# Calculated volume per atom and density for crystals of space group I4/mmm

This entry lists 12 crystals of space group I4/mmm together with their volume per atom and density, which I obtained from PBE calculations in VASP. The mean atomic mass is determined by the formula and is not a computed result.

| crystal | volume per atom (Å³) | mean atomic mass (u) | density (g/cm³) |
|---|---|---|---|
| Sr3Sc | 44.77 | 76.95 | 2.85 |
| Y | 32.22 | 88.91 | 4.58 |
| Sc2I | 26.66 | 72.27 | 4.50 |
| RbS3 | 22.61 | 45.41 | 3.33 |
| Ga4P | 19.91 | 61.97 | 5.17 |
| Sc3Re | 19.61 | 80.27 | 6.80 |
| Ta2W | 17.48 | 181.91 | 17.28 |
| W | 16.52 | 183.84 | 18.48 |
| InRu2 | 16.01 | 105.65 | 10.96 |
| VSi2 | 12.84 | 35.70 | 4.62 |
| CaC3 | 11.05 | 19.03 | 2.86 |
| NbC4 | 10.32 | 28.19 | 4.54 |

Where the density is higher, the mean atomic mass tends to be higher too, with some exceptions. An exception I find is VSi2, whose density (4.62 g/cm³) is higher than that of Sr3Sc (2.85 g/cm³) while its mean atomic mass (35.70 u) is lower than that of Sr3Sc (76.95 u). I find Sr3Sc less dense than VSi2 even though its atoms are heavier. This comes from the volume per atom, which is 44.77 Å³ for Sr3Sc and 12.84 Å³ for VSi2. I see the same kind of exception for Ga4P and Y. With 5.17 g/cm³, Ga4P has a higher density than Y with 4.58 g/cm³, but its mean atomic mass of 61.97 u is lower than the 88.91 u of Y. Although the atoms of Y are heavier than those of Ga4P, Y is the less dense crystal. Its volume per atom, 32.22 Å³, is large enough compared with 19.91 Å³ to outweigh the extra mass. Of all entries, W comes out with the highest density (18.48 g/cm³), while Sr3Sc has the lowest (2.85 g/cm³).